Listed: 8 crystals that contain oxygen, with their minimum direct gaps from HSE06 calculations in VASP 6.6.1. Structural relaxation was done separately, with r2SCAN. The column of mean atomic mass is derived from the formula alone.

<table>
<tr><th>crystal</th><th>structure</th><th>minimum direct gap (eV)</th><th>mean atomic mass (u)</th></tr>
<tr><td>Si3GeO8</td><td>Cmmm</td><td>6.130</td><td>23.7</td></tr>
<tr><td>Sr2SO</td><td>Pmma</td><td>2.350</td><td>55.8</td></tr>
<tr><td>Na6SbAsO8</td><td>P23</td><td>4.444</td><td>28.9</td></tr>
<tr><td>In2Ge2O7</td><td>C2/m</td><td>3.892</td><td>44.3</td></tr>
<tr><td>BaSr2Zr3O9</td><td>P4/mmm</td><td>5.167</td><td>48.7</td></tr>
<tr><td>SrZrAl2O6</td><td>R32</td><td>5.052</td><td>32.9</td></tr>
<tr><td>La2MgTiO6</td><td>P4/mmm</td><td>3.366</td><td>44.6</td></tr>
<tr><td>Ti2SnPbO6</td><td>Amm2</td><td>2.634</td><td>51.8</td></tr>
</table>

The minimum direct gap is largest for Si3GeO8 (6.130 eV) and smallest for Sr2SO (2.350 eV). Mean atomic mass and minimum direct gap mostly run opposite: a higher mean atomic mass usually means a smaller minimum direct gap. BaSr2Zr3O9 and Na6SbAsO8 go against this. BaSr2Zr3O9 has the higher mean atomic mass (48.7 u against 28.9 u), yet its minimum direct gap is larger: 5.167 eV against 4.444 eV.